# Volume per atom and density: calculated values for crystals of space group P4/mmm that contain fluorine

This table gives calculated values of the volume per atom and density for 15 crystals of space group P4/mmm that contain fluorine, obtained with PET-MAD-S 1.6 in UPET 0.3.1. Unlike the calculated properties, the mean atomic mass requires nothing beyond the formula.

```
crystal    volume per atom (Å³)  density (g/cm³)  mean atomic mass (u)
KWN2F                    13.175            6.805                    54
SnPbF4                   16.849            6.602                    67
AuHF2                    15.187            6.450                    59
CaHgF4                   13.893            6.308                    53
AlTlF4                   13.935            6.104                    51
AlPbS2F                  17.556            6.002                    63
CaPbF4                   15.423            5.801                    54
Cu2ClF                   13.897            5.423                    45
CsRbMg2F6                14.079            4.494                    38
SnPb3F12                 22.448            4.477                    61
BiClF2                   27.709            4.231                    71
Rb2SrZnF6                17.650            4.120                    44
K2NaBiF6                 18.401            3.828                    42
CsKClF                   32.851            2.862                    57
K2HF                     20.072            2.031                    25
```

There is a general tendency for the volume per atom to be smaller where the density is higher. SnPbF4 and Cu2ClF run against this tendency. Although the density of SnPbF4 is higher, 6.602 g/cm³ as against 5.423 g/cm³, its volume per atom (16.849 Å³) is larger than that of Cu2ClF (13.897 Å³).

Although the atoms of SnPbF4 take up more room than those of Cu2ClF, SnPbF4 is the denser of the two. Its atoms are heavier on average, at 67 u compared with 45 u. Since density is mean atomic mass over volume per atom, this difference in mass decides the result. The 4 crystals that contain potassium have a mean density of 3.881 g/cm³. For the others the mean is 5.456 g/cm³. Of the crystals listed, KWN2F has the highest density, 6.805 g/cm³, and K2HF has the lowest, 2.031 g/cm³. Compare CsRbMg2F6 and SnPb3F12. Their densities, 4.494 g/cm³ and 4.477 g/cm³, are close, while their volumes per atom, 14.079 Å³ and 22.448 Å³, differ markedly.